Data brief: density and Poisson's ratio of crystals of two elements

This brief covers 17 crystals of two elements. For each, it gives density and Poisson's ratio. The values come from PBE calculations run in VASP.

```
crystal               density (g/cm³)  Poisson's ratio
NbAs (I4_1md)                     7.9           0.2828
PdSe2 (Pa-3)                      7.1           0.4009
HgO (wurtzite)                    9.7           0.4509
In2Cd (antifluorite)              6.6           0.4269
LiAl3 (I4/mmm)                    2.2           0.2609
LiCl (wurtzite)                   1.7           0.3364
TaCu (CsCl type)                 13.4           0.4109
CdCl2 (I-42d)                     2.9           0.2738
HfO2 (fluorite)                  10.7           0.3049
Be2C (antifluorite)               2.5           0.0871
TaMo2 (Fmmm)                     12.5           0.3182
CoTc3 (Cu3Au type)               10.9           0.2922
HfS (wurtzite)                    8.4           0.4019
Na3Li (Fm-3m)                     1.0           0.3484
HgTe (wurtzite)                   7.4           0.3321
FeIr3 (Cu3Au type)               18.7           0.2614
Mg2Pb (antifluorite)              5.1           0.2601
```

The Poisson's ratio and the density show no clear relation in this table. HgO has the highest Poisson's ratio in the table: 0.4509. Be2C has the lowest: 0.0871.